# Silicon vacancies in crystals that contain nitrogen: outward shift of the neighbours and maximum shift of a host atom

Using the unnamed code with PBEsol, we obtained the outward shift of the neighbours and maximum shift of a host atom of 11 silicon vacancies in crystals that contain nitrogen, listed in the table below.

```
crystal    crystal structure                                      defect  mean outward shift of neighbours (Å)  max. shift of a host atom (Å)
SiGeSnN4                  Cm  Si vacancy (4-fold site), cell of 27 atoms                                  0.38                          1.397
TiSiN2O                   Cc                Si vacancy, cell of 29 atoms                                  0.31                          1.033
ZnSiN2                   R3m                Si vacancy, cell of 27 atoms                                  0.52                          0.515
MgZnSi2N4                 Pc  Si vacancy (site 1 of 2), cell of 31 atoms                                  0.25                          0.290
MgSiN2                Pna2_1                Si vacancy, cell of 31 atoms                                  0.23                          0.289
Si5GeN8                 R-3m  Si vacancy (6-fold site), cell of 27 atoms                                  0.15                          0.258
Si2N2O                Cmc2_1                Si vacancy, cell of 29 atoms                                  0.09                          0.237
Ge2SiN4                   Cc                Si vacancy, cell of 27 atoms                                  0.12                          0.234
HfSi4GeN8                 Pm  Si vacancy (site 2 of 4), cell of 41 atoms                                  0.10                          0.233
Si2GeN4               P2_1/m  Si vacancy (site 2 of 2), cell of 41 atoms                                  0.07                          0.187
Si3N4                 P6_3/m                Si vacancy, cell of 41 atoms                                  0.09                          0.182
```

No crystal in the table exceeds the maximum shift of a host atom of the Si vacancy in SiGeSnN4, and none falls below that of the Si vacancy in Si3N4. The table shows a tendency for the maximum shift of a host atom to rise along with the outward shift of the neighbours. The Si vacancy in HfSi4GeN8 and the Si vacancy in Si2N2O go against this tendency. The Si vacancy in HfSi4GeN8 has the larger outward shift of the neighbours (0.10 Å against 0.09 Å), yet its maximum shift of a host atom, 0.233 Å, is smaller than that of the Si vacancy in Si2N2O, 0.237 Å.